For 13 films with (100) faces that contain silicon, the surface energy, work function and density of states near the Fermi level were calculated with VASP at the PBE level and are given in the table.

| crystal | crystal structure | film | surface energy (J/m²) | work function (eV) | DOS within 0.2 eV of the Fermi level (states/eV per atom) |
|---|---|---|---|---|---|
| HfMoSi(100) | Pnma | 10.4 Å | 2.90 | 3.318 | 0.6 |
| TiNbSi2(100) | Immm | 3.6 Å | 1.95 | 3.611 | 1.2 |
| ZrVSi(100) | P4/nmm | 11.1 Å | 2.45 | 3.894 | 0.8 |
| LaIrSi3(100) | I4mm | 6.4 Å | 1.22 | 3.967 | 0.4 |
| TiTaSiGe(100) | Pmn2_1 | 3.5 Å | 1.69 | 4.043 | 1.2 |
| VWMoSi6(100) | Fmm2 | 6.8 Å | 2.16 | 4.208 | 0.9 |
| Ti2Si3Ge(100) | C2 | 4.2 Å | 1.45 | 4.230 | 0.6 |
| TiNiSiGe(100) | Pmn2_1 | 7.7 Å | 1.15 | 4.306 | 0.6 |
| TiPtSi2(100) | Pmn2_1 | 5.3 Å | 1.69 | 4.444 | 1.0 |
| Si2GeSnC2(100) | I-4m2 | 7.0 Å | 1.18 | 4.537 | 0.3 |
| CoMoSi(100) | Pnma | 12.1 Å | 3.07 | 4.784 | 1.0 |
| CrCoSi2(100) | P2_1 | 4.6 Å | 2.41 | 4.826 | 0.9 |
| WMoSi4(100) | P4/nmm | 4.8 Å | 2.59 | 4.841 | 0.9 |

WMoSi4(100) has the largest work function (4.841 eV) and HfMoSi(100) the smallest (3.318 eV). Comparing the density of states near the Fermi level with the work function for these crystals gives no clear relation.